The table below lists the transverse speed of sound, minimum optical phonon frequency and effective electron mass of 11 crystals that contain zinc, all calculated with r2SCAN in the unnamed plane-wave code.

```
crystal            structure  transverse speed of sound (km/s)  min. optical phonon at Γ (cm⁻¹)  electron mass (mₑ)
Mg2ZnCdO4             P4/mmm                              3.89                              115               0.242
NaScZn4P4               P2/m                              3.45                               84               0.356
KZnF3       cubic perovskite                              3.14                              132               0.459
ZnS                      R3m                              2.93                               49               0.196
Mg2ZnCdO4                 Pm                              2.83                               80               0.285
Sr2ZnAsP              Cmc2_1                              2.60                               70               0.184
ZnSe                     R3m                              2.37                               38               0.127
ZnCdSeS                 Pmm2                              2.12                               62               0.139
Zn2AlAgTe4             I-42m                              1.98                               44               0.127
ZnCd2Se2S              I-4m2                              1.95                               48               0.122
MgZnHgTe3               P3m1                              1.67                               25               0.077
```

Of all the crystals in the table, Mg2ZnCdO4 (P4/mmm) has the highest transverse speed of sound, 3.89 km/s, and MgZnHgTe3 the lowest, 1.67 km/s. The effective electron mass and the transverse speed of sound tend to rise together: where the effective electron mass is larger, the transverse speed of sound is usually higher too. One exception is KZnF3 compared with Mg2ZnCdO4 (P4/mmm). Its effective electron mass of 0.459 mₑ exceeds the 0.242 mₑ of Mg2ZnCdO4 (P4/mmm), while its transverse speed of sound of 3.14 km/s is lower than the 3.89 km/s of Mg2ZnCdO4 (P4/mmm).